**Band gap and formation energy across a set of crystals that contain barium**

The table below collects the band gap and formation energy of 9 crystals that contain barium, all of them calculated with PBEsol in GPAW.

```
crystal	band gap (eV)	formation energy (eV/atom)
BaSrSb6 (P4/mmm)	0.0	-0.450
BaAl2Ga2 (Imm2)	0.0	-0.360
BaLaAg10 (Pmmm)	0.0	-0.041
Ba2Ca5 (C2/m)	0.0	0.027
Ba2YCu3O7 (Pmmm)	0.0	-1.870
Ba2Hf7S16 (R-3)	1.4	-1.666
BaZrSeO2 (P4/mmm)	1.6	-2.551
BaTi2PbO6 (I4mm)	1.9	-2.773
BaSrZr2O6 (P4/mmm)	3.2	-3.362
```

Comparing the formation energy with the band gap, one finds that a higher formation energy goes with a smaller band gap in most of the table. Compare Ba2Hf7S16 and Ba2YCu3O7. Although the formation energy of Ba2Hf7S16 is higher (-1.666 eV/atom against -1.870 eV/atom), its band gap (1.4 eV) is larger than the 0.0 eV of Ba2YCu3O7.

The 4 crystals that contain oxygen have a mean formation energy of -2.639 eV/atom, whereas the others average -0.498 eV/atom. Among these crystals the formation energy is highest for Ba2Ca5, at 0.027 eV/atom, and lowest for BaSrZr2O6, at -3.362 eV/atom.